## A table of surface energy and mean nearest-neighbour distance for films with (001) faces

We calculated the surface energy and mean nearest-neighbour distance for 15 films with (001) faces, using PET-OMAD-S in UPET 0.3.1, and collected the results in the table that follows.

```
crystal      crystal structure    film  surface energy (J/m²)  mean nearest-neighbour distance (Å)
W(001)                     bcc  11.2 Å                  4.297                               2.6706
Ti3CN2(001)               Immm  18.0 Å                  2.818                               2.0753
VNi2(001)                 Immm   7.5 Å                  2.737                               2.4494
TiCu(001)               P4/nmm  11.7 Å                  2.575                               2.5536
ZrAg(001)               P4/nmm  13.1 Å                  2.309                               2.8607
HfC(001)             rock salt  13.8 Å                  1.909                               2.2630
HfSi2(001)                Cmcm   9.1 Å                  1.728                               2.5198
AlAu2(001)              I4/mmm  17.5 Å                  1.438                               2.7119
OsSe2(001)                Pa-3  11.9 Å                  1.228                               2.4074
Si(001)               I4_1/amd   7.2 Å                  1.225                               2.4180
TiO2(001)             I4_1/amd   4.8 Å                  1.189                               1.9171
Al(001)                    fcc   8.0 Å                  1.083                               2.8390
Ni3Se4(001)               C2/m   5.3 Å                  0.820                               2.2152
AlAs(001)            rock salt  13.1 Å                  0.494                               2.5642
GaAs(001)                 Pa-3   7.1 Å                  0.347                               2.4287
```

As far as this table goes, the surface energy and the mean nearest-neighbour distance have no clear connection. Of all the crystals here, the surface energy is highest for W(001) (4.297 J/m²) and lowest for GaAs(001) (0.347 J/m²). If you split the table, the 3 crystals that contain aluminium come to a mean surface energy of 1.005 J/m², and the rest to 1.932 J/m².